# Table of density of states near the Fermi level and maximum atomic spin moment for point defects in crystals that contain iron

For 12 point defects in crystals that contain iron, we calculated the density of states near the Fermi level and maximum atomic spin moment with PBEsol, using VASP 6.6.1. The results are collected in the table below.

| crystal | crystal structure | defect | DOS within 0.4 eV of the Fermi level (states/eV per atom) | max. spin moment of an atom (μB) |
|---|---|---|---|---|
| Fe2O3 | R-3c | Fe vacancy, cell of 39 atoms | 0.748 | 1.236 |
| Fe3Re | P6_3/mmc | 25% Cd | 1.163 | 1.472 |
| Fe2B | I4/mcm | 25% C | 0.873 | 1.792 |
| Fe | bcc | Ru-doped, cell of 32 atoms | 0.940 | 2.222 |
| Fe7Ni | Cmmm | Fe-on-Ni antisite, cell of 32 atoms | 1.014 | 2.426 |
| FeCo2Ni | P4/mmm | 25% Cu | 1.088 | 2.559 |
| Fe3Ni | Fm-3m | Fe vacancy (next to 4 Fe and 4 Ni), cell of 31 atoms | 1.064 | 2.668 |
| FeCo | CsCl type | Cr-doped, cell of 32 atoms | 0.802 | 2.730 |
| NbFeCo3Cu3 | P-4m2 | 16.7% Zn | 0.892 | 2.752 |
| Cr2FeS4 | spinel | S interstitial, cell of 29 atoms | 0.632 | 2.766 |
| Fe3Pt | Cu3Au type | 16.7% Mn | 1.213 | 2.955 |
| MnFe2Ni5 | C222 | Ni vacancy (site 1 of 4), cell of 31 atoms | 1.066 | 3.111 |

Looking at the density of states near the Fermi level, the largest value belongs to Fe3Pt with 16.7% Mn (1.213 states/eV per atom) and the smallest to the S interstitial in Cr2FeS4 (0.632 states/eV per atom). In this table, the maximum atomic spin moment shows no clear dependence on the density of states near the Fermi level.